**Table of formation energy and volume per atom for crystals that contain tin**

The table below lists the formation energy and volume per atom of 10 crystals that contain tin, which we calculate with PBEsol in VASP 6.6.1. Unlike the other values, the mean atomic mass follows directly from the formula.

```
crystal,structure,formation energy (eV/atom),mean atomic mass (u),volume per atom (Å³)
Si3Sn4Pb9,P3m1,0.35,151,35.0
YGaSn,P-62m,-0.60,92,22.6
Ga4GeSn3,I-42m,0.05,88,21.5
Mo6SnS8,R-3,-0.74,63,17.9
Si5Ge6Sn,Pm,0.04,58,22.3
MgSnS2,Pmm2,-0.90,52,20.9
SnAsPS6,R3,-0.11,46,19.8
Sr2TiSnO6,Amm2,-2.79,44,12.7
Si2GeSnS8,Imm2,-0.24,42,19.4
TiSnSe4O12,P-1,-1.37,37,14.4
```

For volume per atom, the values run between 12.7 Å³ for Sr2TiSnO6 and 35.0 Å³ for Si3Sn4Pb9. Most crystals that have a larger volume per atom also show a higher mean atomic mass. The tendency does not hold for MgSnS2 and Mo6SnS8. With 20.9 Å³ against 17.9 Å³, MgSnS2 has the larger volume per atom, yet its mean atomic mass (52 u) is lower than that of Mo6SnS8 (63 u). A mean volume per atom of 25.6 Å³ holds for the 3 crystals that contain silicon, against 18.5 Å³ for the remaining ones.